For 9 crystals that contain cadmium, the band gaps were calculated with r2SCAN, using VASP 6.6.1. The results are given in the following table. Before these calculations, the structures were relaxed with PBEsol, which is not the method used here. The column for mean atomic mass is obtained from the formula of each crystal and not from the calculations.

| crystal | structure | band gap (eV) | mean atomic mass (u) |
|---|---|---|---|
| PrCdAu2 | Heusler | 0.0 | 161.8 |
| GdCd | CsCl type | 0.0 | 134.8 |
| Cd2Hg2Te2SeS | Pmm2 | 0.2 | 124.0 |
| Cd2TeSe | R-3m | 0.0 | 107.8 |
| Cd4TeSe3 | P3m1 | 0.6 | 101.8 |
| Cd6PtRuC2 | P4/mmm | 0.0 | 99.5 |
| MgZn2CdTe4 | Cm | 1.8 | 97.2 |
| Cd5Te2SeS2 | R3m | 0.4 | 96.0 |
| MgCd3S4 | P2_1/m | 1.1 | 61.2 |

Although MgZn2CdTe4 and Cd5Te2SeS2 are close in mean atomic mass, at 97.2 u and 96.0 u, their band gap is 1.8 eV and 0.4 eV respectively. As a tendency, the crystals whose mean atomic mass is higher show a smaller band gap. An exception is found in Cd2Hg2Te2SeS and Cd6PtRuC2: the mean atomic mass of Cd2Hg2Te2SeS is higher (124.0 u against 99.5 u), but its band gap of 0.2 eV is larger than the 0.0 eV of Cd6PtRuC2.